### Computed maximum atomic spin moment, degree of spin polarisation near the Fermi level and density of states near the Fermi level for a set of crystals that contain palladium

We calculated the maximum atomic spin moment, degree of spin polarisation near the Fermi level and density of states near the Fermi level of 7 crystals that contain palladium with revPBE as implemented in SIESTA, and the values are collected in the table. Structural relaxation had been carried out beforehand with PBEsol, and those structures were used without change.

```
crystal        structure  max. spin moment of an atom (μB)  degree of spin polarisation (%)  DOS within 0.2 eV of the Fermi level (states/eV per atom)
MnNiPdGe           F-43m                               3.8                             15.5                                                      0.535
VNi2Pd3SiGe2          Pm                               1.3                             15.2                                                      0.624
In2Co3Pd3Bi2        Pmm2                               1.4                             27.8                                                      0.746
FePd3         Cu3Au type                               3.4                             46.6                                                      0.771
In2Co3Pd3Sn2        Pmm2                               1.3                             36.9                                                      0.866
FePd             WC type                               2.9                             71.1                                                      0.913
CoNiPd              P3m1                               1.8                             72.8                                                      1.172
```

With 15.5 % and 15.2 %, MnNiPdGe and VNi2Pd3SiGe2 hardly differed in degree of spin polarisation near the Fermi level. Their maximum atomic spin moment, however, was 3.8 μB and 1.3 μB. In this set of crystals, the maximum atomic spin moment varied without any apparent dependence on the degree of spin polarisation near the Fermi level.

The calculations say nothing about whether each of these crystals can be prepared. Some have only been proposed in theory.